Listed: Poisson's ratio, elastic constant C44, Young's modulus and maximum zone-centre phonon frequency without LO shift of 10 crystals that contain zinc. All values were calculated with PET-MAD-S 1.6 in UPET.

```
crystal      structure  Poisson's ratio  C44 (GPa)  Young's modulus (GPa)  max. phonon at Γ, no LO shift (cm⁻¹)
MgZn4O5          I-4m2             0.37       69.6                  113.7                                   622
Zn2CdHg3S6        P3m1             0.37       16.2                   49.1                                   328
Zn3Hg3Se2S4       P3m1             0.35       16.8                   53.9                                   319
Zn2Cu3            R-3m             0.40       10.1                   63.3                                   237
ZnSnAs2          I-42d             0.26       43.7                   82.4                                   236
Zn3Te2Se         I-4m2             0.28       35.6                   67.5                                   204
Zn5Cd2Te7          R3m             0.30       16.7                   52.3                                   201
Zn2HgTe2Se        P3m1             0.31       18.2                   52.5                                   192
ZnPb2Te3        I4/mmm             0.29        6.3                   41.3                                   158
ZnSnTeSe        P4/mmm             0.26       21.2                   74.3                                   113
```

Averaged over the 5 crystals that contain tellurium, the Poisson's ratio is 0.29. Over the remaining crystals it is 0.35. A higher Poisson's ratio tends to go with a higher maximum zone-centre phonon frequency without LO shift, though not in every case. Against the tendency, the maximum zone-centre phonon frequency without LO shift of Zn2HgTe2Se is lower than that of ZnSnAs2 (192 cm⁻¹ against 236 cm⁻¹), although Zn2HgTe2Se has the higher Poisson's ratio (0.31 against 0.26).